# Minimum direct gaps of crystals that contain nitrogen

This table brings together 9 crystals that contain nitrogen and reports their minimum direct gaps, which we compute with HSE06+D3(BJ)-ATM in the unnamed code. A prior relaxation with PBE supplies the crystal structures for these calculations. We derive the mean atomic mass from the formula rather than from the calculations.

\begin{tabular}{lrr}
\hline
crystal & minimum direct gap (eV) & mean atomic mass (u) \\
\hline
AlN (wurtzite) & 5.4 & 20 \\
GaN (wurtzite) & 2.9 & 42 \\
Y2ScInN4 (R-3m) & 2.6 & 49 \\
Zr2N2O (P2\_1/m) & 2.5 & 45 \\
Y6AlN7 (C2/m) & 1.8 & 47 \\
Sc3InN4 (P4/mmm) & 1.4 & 38 \\
Sc3Al2N5 (I4/mmm) & 1.2 & 26 \\
Sc4AlN5 (I4/mmm) & 1.1 & 28 \\
InN (wurtzite) & 0.5 & 64 \\
\hline
\end{tabular}

At the top of the range in minimum direct gap stands AlN with 5.4 eV. At the bottom stands InN with 0.5 eV. The mean atomic mass and the minimum direct gap show no clear relation in this table. Replacing one element by the next in its group lowers the minimum direct gap each time: AlN 5.4 eV, GaN 2.9 eV, InN 0.5 eV.